**Table of electron affinity, band gap and ionisation energy for films with (010) faces**

The table lists the electron affinity, band gap and ionisation energy of 8 films with (010) faces, calculated with PBE in Quantum ESPRESSO.

| crystal | crystal structure | film | electron affinity (eV) | band gap (eV) | ionisation energy (eV) |
|---|---|---|---|---|---|
| LiSbSe2(010) | P2_1/m | 14.4 Å | 4.5 | 0.37 | 4.91 |
| BiSeI(010) | Pnma | 4.2 Å | 4.0 | 2.03 | 6.00 |
| Mg2ZnSi3N6(010) | Cm | 4.6 Å | 3.9 | 1.14 | 5.04 |
| TiSiO4(010) | Cmmm | 12.7 Å | 6.5 | 1.16 | 7.65 |
| LiBC5(010) | Amm2 | 7.6 Å | 4.6 | 0.63 | 5.28 |
| Ta2O5(010) | Cmmm | 6.6 Å | 3.7 | 1.96 | 5.62 |
| Mg3Zn3Se5S(010) | Cm | 6.2 Å | 3.6 | 2.34 | 5.93 |
| ZrO2(010) | P2_1/c | 5.2 Å | 1.7 | 2.14 | 3.85 |

In the table, Mg3Zn3Se5S(010) has the largest band gap, at 2.34 eV, and LiSbSe2(010) has the smallest band gap, at 0.37 eV. The band gap tends to fall as the electron affinity rises. Compare TiSiO4(010) with LiSbSe2(010): the electron affinity is 6.5 eV and 4.5 eV, so TiSiO4(010) has the larger electron affinity. The band gap of TiSiO4(010) (1.16 eV) is nevertheless larger than that of LiSbSe2(010) (0.37 eV).